**Calculated density and lattice parameter a for crystals of the CsCl type**

For 10 crystals of the CsCl type, the density and lattice parameter a were calculated with PBEsol using VASP, and the results are collected in the table below. Mean atomic masses are included for reference. They are fixed by the composition and do not come from the calculations.

| crystal | density (g/cm³) | a (Å) | mean atomic mass (u) |
|---|---|---|---|
| SrCd | 5.3 | 3.982 | 100.02 |
| AlFe | 6.0 | 2.846 | 41.41 |
| GaAs | 6.6 | 3.309 | 72.32 |
| LaZn | 6.8 | 3.689 | 102.14 |
| ZnAg | 9.5 | 3.119 | 86.62 |
| VRu | 9.6 | 2.970 | 76.01 |
| BiSe | 9.8 | 3.651 | 143.98 |
| CdAg | 10.1 | 3.313 | 110.14 |
| TaSi | 11.4 | 3.126 | 104.52 |
| ScPt | 11.5 | 3.263 | 120.02 |

Crystals with a higher density tend, on the whole, to have a higher mean atomic mass as well. An exception is GaAs compared with SrCd: although the density of GaAs is higher (6.6 g/cm³ against 5.3 g/cm³), its mean atomic mass is lower (72.32 u against 100.02 u). SrCd has heavier atoms than GaAs, yet each occupies 31.6 Å³ on average against 18.1 Å³. This larger volume per atom accounts for its lower density. The comparison of VRu with LaZn gives a further counter-example. The density of VRu is higher (9.6 g/cm³ versus 6.8 g/cm³), yet its mean atomic mass is lower, at 76.01 u as opposed to 102.14 u. Although its atoms are heavier, LaZn is the less dense of the two because they take up more room, 25.1 Å³ per atom against 13.1 Å³ for VRu. In terms of density, ScPt (11.5 g/cm³) and SrCd (5.3 g/cm³) mark the two ends of the range.